The values in the table were not taken from experiment but calculated with rev-vdW-DF2 in VASP: they gave the density and volume per atom of 7 crystals that contain selenium. The column for mean atomic mass did not come from the calculations. It was worked out from the formula.

```json
[
  {"crystal": "GeSe (Pnma)", "density (g/cm³)": 5.36, "volume per atom (Å³)": 23.49, "mean atomic mass (u)": 75.8},
  {"crystal": "HgSe (P3_121)", "density (g/cm³)": 9.68, "volume per atom (Å³)": 23.98, "mean atomic mass (u)": 139.8},
  {"crystal": "GaAgSe2 (I-42d)", "density (g/cm³)": 5.52, "volume per atom (Å³)": 25.23, "mean atomic mass (u)": 83.9},
  {"crystal": "HgSe (zinc blende)", "density (g/cm³)": 7.72, "volume per atom (Å³)": 30.06, "mean atomic mass (u)": 139.8},
  {"crystal": "InSe (P-6m2)", "density (g/cm³)": 5.39, "volume per atom (Å³)": 29.84, "mean atomic mass (u)": 96.9},
  {"crystal": "ZrSe2 (CdI2 type)", "density (g/cm³)": 5.48, "volume per atom (Å³)": 25.18, "mean atomic mass (u)": 83.1},
  {"crystal": "ZrSe3 (P2_1/m)", "density (g/cm³)": 5.71, "volume per atom (Å³)": 23.87, "mean atomic mass (u)": 82.0}
]
```

The largest volume per atom in the table belonged to HgSe (zinc blende), at 30.06 Å³, while GeSe had the smallest volume per atom, at 23.49 Å³. The table showed a tendency for the mean atomic mass to be higher in crystals whose volume per atom was larger. Comparing GaAgSe2 with HgSe (P3_121) gave a counterexample. The volume per atom of GaAgSe2, 25.23 Å³, was larger than that of HgSe (P3_121), 23.98 Å³, whereas its mean atomic mass, 83.9 u, was lower than the 139.8 u found for HgSe (P3_121).